For 7 crystals of space group R-3m, the table shows the density, mean nearest-neighbour distance, elastic constant C11 and bulk modulus. These were obtained from MACE-MPA-0 calculations in MACE.

\begin{tabular}{lrrrr}
\hline
crystal & density (g/cm³) & mean nearest-neighbour distance (Å) & C11 (GPa) & bulk modulus (GPa) \\
\hline
Na5AuSb2 & 4.173 & 3.01 & 40.9 & 24 \\
Mg2ZnPt3 & 11.472 & 2.66 & 203.2 & 126 \\
Zn12WMo & 7.775 & 2.72 & 224.8 & 130 \\
In2Fe4Co & 8.546 & 2.53 & 233.5 & 137 \\
AgMo & 10.283 & 2.77 & 218.0 & 149 \\
Ta2Al3Ni & 9.382 & 2.59 & 342.9 & 188 \\
Nb2FePt3 & 14.301 & 2.66 & 370.1 & 211 \\
\hline
\end{tabular}

Of all crystals in the table, Nb2FePt3 has the highest bulk modulus, at 211 GPa. The lowest bulk modulus belongs to Na5AuSb2, at 24 GPa. Most crystals with a higher elastic constant C11 also have a higher bulk modulus. The rule is not strict. Zn12WMo and AgMo go against this tendency. The elastic constant C11 of Zn12WMo is higher, 224.8 GPa against 218.0 GPa. Yet its bulk modulus is lower, 130 GPa against 149 GPa.